**Calculated elastic constant C33, elastic constant C44, Young's modulus and formation energy for crystals of space group R-3m**

MACE-MPA-0 calculations in MACE supply the elastic constant C33, elastic constant C44, Young's modulus and formation energy for the 8 crystals of space group R-3m of this table.

```
crystal      C33 (GPa)  C44 (GPa)  Young's modulus (GPa)  formation energy (eV/atom)
TiTaGe2            181        106                    159                     -0.2462
Sn7Se5S2            65         33                     52                     -0.4250
Co3Cu3Sn2          278         33                     93                      0.0989
Sn8Sb4Br3Cl         36         11                     26                     -0.2861
La2AgAu4Pb          93          8                     33                     -0.6329
Fe3Pd2             271         44                    133                      0.0496
Sn2SeS              68         33                     52                     -0.4166
FeCo6              339         57                    186                      0.0376
```

Where the elastic constant C33 is higher, the Young's modulus is usually higher as well. Co3Cu3Sn2 has a higher elastic constant C33 than TiTaGe2 (278 GPa against 181 GPa). Its Young's modulus, at 93 GPa, is nevertheless lower than the 159 GPa of TiTaGe2. Crystals that contain tin, 4 in number, average 112 GPa in elastic constant C33. The remaining ones average 221 GPa.